## Table of band gap and electron affinity for films with (11-20) faces

This section records the band gap and electron affinity calculated for 11 films with (11-20) faces. All values came from r2SCAN calculations carried out in VASP.

| crystal | crystal structure | film | band gap (eV) | electron affinity (eV) |
|---|---|---|---|---|
| Ga2BSbAs2(11-20) | P3m1 | 5.8 Å | 0.3 | 4.9 |
| Al2GaIn2P5(11-20) | R3m | 6.0 Å | 0.9 | 4.8 |
| Ga3InSb2As2(11-20) | P3m1 | 6.4 Å | 0.7 | 4.5 |
| Al2PN(11-20) | R3m | 5.2 Å | 1.2 | 4.2 |
| In2AsP(11-20) | R3m | 10.6 Å | 1.2 | 4.0 |
| Ge2TeSe(11-20) | R3m | 4.1 Å | 1.0 | 4.0 |
| LiTaO3(11-20) | R3c | 7.8 Å | 3.6 | 3.8 |
| ZnSe(11-20) | wurtzite | 8.1 Å | 2.7 | 3.4 |
| Ge(11-20) | P6_3/mmc | 8.0 Å, H-capped | 1.7 | 3.1 |
| KZnP(11-20) | P6_3/mmc | 6.1 Å | 1.4 | 2.6 |
| La2SO2(11-20) | P-3m1 | 6.0 Å | 2.7 | 1.5 |

The largest electron affinity in the table was that of Ga2BSbAs2(11-20) (4.9 eV), and the smallest was that of La2SO2(11-20) (1.5 eV). The electron affinity and the band gap generally moved in opposite directions: a larger electron affinity mostly went with a smaller band gap.

Compared with KZnP(11-20), LiTaO3(11-20) had a larger electron affinity, 3.8 eV against 2.6 eV, and yet a larger band gap, 3.6 eV against 1.4 eV, contrary to the tendency. For the 3 crystals in the table that contain gallium, the electron affinity averaged 4.7 eV. The remaining crystals averaged 3.3 eV.